**Shear modulus, minimum optical phonon frequency, transverse speed of sound and Poisson's ratio of crystals of space group Cm**

This table holds 11 crystals of space group Cm. For each one it gives the shear modulus, minimum optical phonon frequency, transverse speed of sound and Poisson's ratio, as calculated with PET-MAD-S 1.6 in UPET 0.3.1.

```json
[
  {"crystal": "VWN", "shear modulus (GPa)": 98.9, "min. optical phonon at Γ (cm⁻¹)": 98, "transverse speed of sound (km/s)": 2.84, "Poisson's ratio": 0.35},
  {"crystal": "Mg2ZnSeS2", "shear modulus (GPa)": 23.5, "min. optical phonon at Γ (cm⁻¹)": 82, "transverse speed of sound (km/s)": 2.74, "Poisson's ratio": 0.33},
  {"crystal": "AlInBAs3", "shear modulus (GPa)": 46.5, "min. optical phonon at Γ (cm⁻¹)": 77, "transverse speed of sound (km/s)": 3.06, "Poisson's ratio": 0.25},
  {"crystal": "SiGe2Sn3", "shear modulus (GPa)": 27.4, "min. optical phonon at Γ (cm⁻¹)": 53, "transverse speed of sound (km/s)": 2.30, "Poisson's ratio": 0.27},
  {"crystal": "In5As2P3", "shear modulus (GPa)": 27.5, "min. optical phonon at Γ (cm⁻¹)": 52, "transverse speed of sound (km/s)": 2.33, "Poisson's ratio": 0.30},
  {"crystal": "Al2WSnO8", "shear modulus (GPa)": 71.4, "min. optical phonon at Γ (cm⁻¹)": 52, "transverse speed of sound (km/s)": 3.55, "Poisson's ratio": 0.32},
  {"crystal": "In4BiSbP2", "shear modulus (GPa)": 21.6, "min. optical phonon at Γ (cm⁻¹)": 31, "transverse speed of sound (km/s)": 1.94, "Poisson's ratio": 0.31},
  {"crystal": "ZnGaAuSe3", "shear modulus (GPa)": 20.0, "min. optical phonon at Γ (cm⁻¹)": 23, "transverse speed of sound (km/s)": 1.75, "Poisson's ratio": 0.33},
  {"crystal": "Mg2Hg2TeSe3", "shear modulus (GPa)": 14.8, "min. optical phonon at Γ (cm⁻¹)": 22, "transverse speed of sound (km/s)": 1.61, "Poisson's ratio": 0.35},
  {"crystal": "Ge7Pb3", "shear modulus (GPa)": 23.2, "min. optical phonon at Γ (cm⁻¹)": 22, "transverse speed of sound (km/s)": 1.86, "Poisson's ratio": 0.29},
  {"crystal": "SnPb5Se3S3", "shear modulus (GPa)": 23.9, "min. optical phonon at Γ (cm⁻¹)": 14, "transverse speed of sound (km/s)": 1.80, "Poisson's ratio": 0.29}
]
```

As a rule, the transverse speed of sound is higher where the shear modulus is higher. The rule does not always hold. Among the departures from this tendency is SiGe2Sn3. Its shear modulus of 27.4 GPa exceeds the 23.5 GPa of Mg2ZnSeS2, whereas its transverse speed of sound (2.30 km/s) is lower than the 2.74 km/s found for Mg2ZnSeS2.

Group the crystals that contain selenium. There are 4 of them, with a mean transverse speed of sound of 1.98 km/s. The others average 2.55 km/s. The transverse speed of sound is highest for Al2WSnO8 (3.55 km/s) and lowest for Mg2Hg2TeSe3 (1.61 km/s). The shear modulus is almost equal for Mg2ZnSeS2 (23.5 GPa) and Ge7Pb3 (23.2 GPa). The transverse speed of sound is not: 2.74 km/s for Mg2ZnSeS2, 1.86 km/s for Ge7Pb3. Keep in mind that these calculations do not show whether every crystal can be made. Some exist only on paper.